# Films that contain tin: ionisation energy, band gap and electron affinity

For 6 films that contain tin, we calculated the ionisation energy, band gap and electron affinity. The calculations used HSE06 and were carried out in the unnamed plane-wave code. The geometries used here were relaxed in advance with r2SCAN.

| crystal | crystal structure | film | ionisation energy (eV) | band gap (eV) | electron affinity (eV) |
|---|---|---|---|---|---|
| Si2GeSn(11-20) | R3m | 10.3 Å, H-capped | 4.836 | 1.642 | 3.19 |
| Cu2SnTe3(100) | Imm2 | 4.3 Å | 5.081 | 1.019 | 4.06 |
| SnPbSe2(11-20) | R-3m | 17.3 Å | 4.661 | 0.976 | 3.68 |
| IrSnSe(100) | P2_1/c | 11.8 Å | 4.325 | 0.507 | 3.82 |
| BeSnSb2(110) | I-42d | 14.9 Å | 4.851 | 0.443 | 4.41 |
| BeAg2SnSe4(100) | I-4 | 5.9 Å | 5.636 | 0.385 | 5.25 |

As a rule, the band gap is smaller where the electron affinity is larger. Cu2SnTe3(100) and SnPbSe2(11-20) break the pattern. The electron affinity of Cu2SnTe3(100), 4.06 eV, is larger than the 3.68 eV of SnPbSe2(11-20). Even so, its band gap is larger: 1.019 eV against 0.976 eV. At the top of the electron affinity scale sits BeAg2SnSe4(100), with 5.25 eV. At the bottom sits Si2GeSn(11-20), with 3.19 eV.